Notes on longitudinal speed of sound and mean nearest-neighbour distance in crystals that contain cobalt

For each of 17 crystals that contain cobalt, the longitudinal speed of sound and mean nearest-neighbour distance were calculated with PET-OMat-S, using UPET 0.3.1, and are entered in the table.

| crystal | longitudinal speed of sound (km/s) | mean nearest-neighbour distance (Å) |
|---|---|---|
| FeCoB2 (Pbcm) | 7.858 | 1.975 |
| AlCo6P4 (P-6m2) | 6.766 | 2.260 |
| TiBeCo2 (Heusler) | 6.932 | 2.418 |
| Mn2GaCo4Si (P4/mmm) | 6.458 | 2.442 |
| Co7Ni (Pmm2) | 5.577 | 2.466 |
| CoNi2Cu (R3m) | 5.733 | 2.469 |
| CoNi3 (I4/mmm) | 5.955 | 2.476 |
| CoCu2 (CdI2 type) | 5.163 | 2.511 |
| Co3Ni3Pd4 (Cm) | 4.965 | 2.514 |
| Hf3Co3Si2Ge (P-6) | 5.239 | 2.514 |
| Mn4Co3Pt (P4/mmm) | 5.626 | 2.514 |
| Fe2CoPd (P2/m) | 5.134 | 2.602 |
| Ga2CoTe4 (P-42m) | 3.025 | 2.614 |
| TaCo2Ag (P4/mmm) | 5.138 | 2.627 |
| CoOs5 (R32) | 5.458 | 2.663 |
| CoAu3Sn4 (P2/m) | 3.204 | 2.677 |
| CoSnPb (Ima2) | 3.397 | 2.783 |

- Most crystals with a higher longitudinal speed of sound have a smaller mean nearest-neighbour distance, but the trend is not strict.
- Compare CoOs5 with Co3Ni3Pd4: CoOs5 has the higher longitudinal speed of sound (5.458 km/s against 4.965 km/s) but the larger mean nearest-neighbour distance (2.663 Å against 2.514 Å).
- Range of mean nearest-neighbour distance: from 1.975 Å for FeCoB2 up to 2.783 Å for CoSnPb.